Below are 14 crystals that contain nitrogen with their effective electron mass, effective hole mass and band gap. We computed them with GLLB-SC, using GPAW. Geometries were taken from an earlier relaxation with PBE. Mean atomic masses come from the formulas, not from the calculations.

| crystal | structure | mean atomic mass (u) | electron mass (mₑ) | hole mass (mₑ) | band gap (eV) |
|---|---|---|---|---|---|
| Ga3AlN4 | Pc | 37 | 0.2 | 0.5 | 3.67 |
| AlN | zinc blende | 20 | 0.4 | 0.7 | 5.98 |
| YAl2N3 | Cm | 31 | 0.3 | 3.6 | 4.01 |
| CaCN2 | R-3m | 20 | 0.6 | 1.1 | 6.63 |
| Ga3InN4 | Pc | 48 | 0.1 | 0.4 | 1.89 |
| GaAlN2 | P-6m2 | 31 | 0.2 | 0.6 | 2.85 |
| Sc2InN3 | P-3m1 | 41 | 0.5 | 0.5 | 1.94 |
| MgZnSiGeN4 | P1 | 31 | 0.3 | 1.4 | 4.54 |
| Al5InN6 | P3m1 | 28 | 0.4 | 0.8 | 2.58 |
| Ca3Al2N4 | C2/c | 26 | 0.4 | 0.9 | 5.08 |
| SiC5N8 | I-4 | 14 | 0.8 | 2.0 | 1.81 |
| SiGeSnN4 | P2_1/m | 39 | 0.3 | 1.9 | 3.00 |
| Ga3InN4 | Cm | 48 | 0.1 | 0.4 | 1.75 |
| MgZnGeSnN4 | P1 | 42 | 0.2 | 0.5 | 2.36 |

The 4 crystals that contain gallium have a mean effective hole mass of 0.5 mₑ. For the others, the mean is 1.3 mₑ. The effective hole mass and the mean atomic mass mostly run against each other: a larger effective hole mass usually means a lower mean atomic mass. Compare SiGeSnN4 and AlN. SiGeSnN4 has a larger effective hole mass (1.9 mₑ, against 0.7 mₑ for AlN), but a higher mean atomic mass (39 u, against 20 u).